# Results for crystals of space group P3m1: minimum direct gaps

The table lists the minimum direct gaps of 12 crystals of space group P3m1, calculated with PBE+D3 in SIESTA 5.4.2. All structures had been relaxed with PBE before these calculations. Mean atomic masses are taken from the formulas, not from the calculations.

```
crystal      minimum direct gap (eV)  mean atomic mass (u)
ZnCdHgTe3                       0.19                 126.9
GaInAsP                         0.18                  72.6
InBSbP                          0.57                  69.6
Zn5CdO6                         0.31                  44.6
Al3As2P                         2.16                  43.6
Al2AsP                          1.93                  40.0
Mg3Zn3Cd2O8                     0.72                  38.9
Al2InN3                         1.25                  35.1
AlCuNCl                         2.04                  35.0
Al5GaIn2N8                      1.03                  34.1
SiC                             2.86                  20.0
AlB5N6                          4.62                  13.8
```

- A higher mean atomic mass generally goes with a smaller minimum direct gap.
- Al3As2P and Al5GaIn2N8 depart from this. Al3As2P has the higher mean atomic mass (43.6 u against 34.1 u), yet its minimum direct gap is larger (2.16 eV against 1.03 eV).
- Dividing the table by whether the crystals contain cadmium gives 3 crystals with a mean minimum direct gap of 0.41 eV and a remainder with a mean of 1.85 eV.

Whether each of these crystals can be synthesised is not established by such calculations. Some of them exist only on paper.